# Record of band gap and formation energy for crystals of space group P6_3mc that contain iodine

For 7 crystals of space group P6_3mc that contain iodine, the band gap and formation energy were calculated with PBE+D3(BJ) using VASP 6.6.1. The results are tabulated below. Unlike the other columns, the mean atomic mass followed directly from the formula.

```
crystal  band gap (eV)  formation energy (eV/atom)  mean atomic mass (u)
PbI2             2.190                       −0.93                153.67
CdI2             2.158                       −0.86                122.07
BiTeI            1.158                       −0.50                154.49
MoPI             0.000                       −0.14                 84.61
In2SbI           0.475                       −0.13                119.58
GaInBiI          0.000                       −0.11                130.11
WPI              0.000                        0.01                113.90
```

In most cases, a crystal with a larger band gap showed a lower formation energy. In2SbI and MoPI were one exception. Although In2SbI had the larger band gap (0.475 eV, against 0.000 eV for MoPI), its formation energy of −0.13 eV/atom was higher than the −0.14 eV/atom of MoPI.